For 18 films that contain arsenic we list here the electron affinity and ionisation energy, which were obtained from calculations with PBEsol, carried out in VASP.

```json
[
  {"crystal": "Al3Ga2As2P3(010)", "crystal structure": "Cm", "film": "5.9 Å", "electron affinity (eV)": 5.135, "ionisation energy (eV)": 5.43},
  {"crystal": "Al3Sb2As(11-20)", "crystal structure": "P3m1", "film": "6.4 Å", "electron affinity (eV)": 5.043, "ionisation energy (eV)": 5.07},
  {"crystal": "AlTlAsP(11-20)", "crystal structure": "P3m1", "film": "6.2 Å", "electron affinity (eV)": 4.764, "ionisation energy (eV)": 5.24},
  {"crystal": "AlGaAsN(11-20)", "crystal structure": "R3m", "film": "5.4 Å", "electron affinity (eV)": 4.742, "ionisation energy (eV)": 5.03},
  {"crystal": "LiAsSe2(010)", "crystal structure": "Cc", "film": "8.1 Å", "electron affinity (eV)": 4.625, "ionisation energy (eV)": 5.32},
  {"crystal": "GaAlAs2(11-20)", "crystal structure": "P3m1", "film": "6.0 Å", "electron affinity (eV)": 4.598, "ionisation energy (eV)": 5.40},
  {"crystal": "Al5As4P(100)", "crystal structure": "I-4m2", "film": "8.0 Å", "electron affinity (eV)": 4.378, "ionisation energy (eV)": 5.43},
  {"crystal": "Ta6SbAs2P3(11-20)", "crystal structure": "–", "film": "10 Å, Sb at the surface", "electron affinity (eV)": 4.376, "ionisation energy (eV)": 4.44},
  {"crystal": "AlGaAsP(11-20)", "crystal structure": "–", "film": "8 Å, P at the surface", "electron affinity (eV)": 4.303, "ionisation energy (eV)": 5.40},
  {"crystal": "GaAs(110)", "crystal structure": "zinc blende", "film": "22.0 Å", "electron affinity (eV)": 4.199, "ionisation energy (eV)": 4.89},
  {"crystal": "Ga3SbAs2(100)", "crystal structure": "I-4m2", "film": "8.2 Å", "electron affinity (eV)": 4.048, "ionisation energy (eV)": 4.68},
  {"crystal": "Ga3In2SbAs4(11-20)", "crystal structure": "R3m", "film": "8.4 Å", "electron affinity (eV)": 3.956, "ionisation energy (eV)": 4.87},
  {"crystal": "Al2AsP(100)", "crystal structure": "Pmn2_1", "film": "3.9 Å", "electron affinity (eV)": 3.814, "ionisation energy (eV)": 5.86},
  {"crystal": "GaIn4AsP4(010)", "crystal structure": "Cm", "film": "4.1 Å", "electron affinity (eV)": 3.722, "ionisation energy (eV)": 5.38},
  {"crystal": "AlIn4As5(100)", "crystal structure": "I-4m2", "film": "4.3 Å", "electron affinity (eV)": 3.701, "ionisation energy (eV)": 5.15},
  {"crystal": "Al2GaIn2As5(010)", "crystal structure": "Cm", "film": "4.1 Å", "electron affinity (eV)": 3.700, "ionisation energy (eV)": 5.35},
  {"crystal": "In3As2P(100)", "crystal structure": "I-4m2", "film": "4.3 Å", "electron affinity (eV)": 3.664, "ionisation energy (eV)": 5.14},
  {"crystal": "BaAgAs(11-20)", "crystal structure": "P6_3/mmc", "film": "11.4 Å", "electron affinity (eV)": 3.479, "ionisation energy (eV)": 3.55}
]
```

The largest electron affinity in the table belongs to Al3Ga2As2P3(010) and the smallest to BaAgAs(11-20), the two values being 5.135 eV and 3.479 eV. No clear connection between the electron affinity and the ionisation energy can be made out in this table.